### Films that contain oxygen: band gap and electron affinity

For 8 films that contain oxygen we give the band gap and electron affinity. All values were computed with PBEsol using VASP. Before these calculations, the structures were relaxed with PBE.

```
crystal          crystal structure                   film  band gap (eV)  electron affinity (eV)
Ti3S2O4(001)                     –  7 Å, S at the surface          1.051                    5.85
Ge2N2O(010)                 Cmc2_1                  5.8 Å          1.396                    5.06
TiO2(100)                     C2/m                 11.8 Å          2.788                    4.76
MgZnCdO3(11-20)               P3m1                 10.1 Å          1.016                    4.50
SiGeO4(010)               P2_12_12                  9.4 Å          2.996                    4.45
ZnBeO2(110)                  I-42d                  9.1 Å          2.599                    3.77
HfO2(001)                   P2_1/c                 13.2 Å          3.737                    3.39
LaLuO3(11-20)                 P3m1                  7.5 Å          2.889                    1.34
```

There is a general tendency for the band gap to decrease as the electron affinity increases. The tendency does not hold for Ge2N2O(010) and MgZnCdO3(11-20). Although Ge2N2O(010) has the larger electron affinity of the two (5.06 eV, 4.50 eV), its band gap of 1.396 eV is larger than the 1.016 eV of MgZnCdO3(11-20). Of all the entries, HfO2(001) has the largest band gap, at 3.737 eV. The smallest is that of MgZnCdO3(11-20), at 1.016 eV. MgZnCdO3(11-20) and SiGeO4(010) have nearly the same electron affinity (4.50 eV and 4.45 eV) but clearly different band gaps (1.016 eV and 2.996 eV).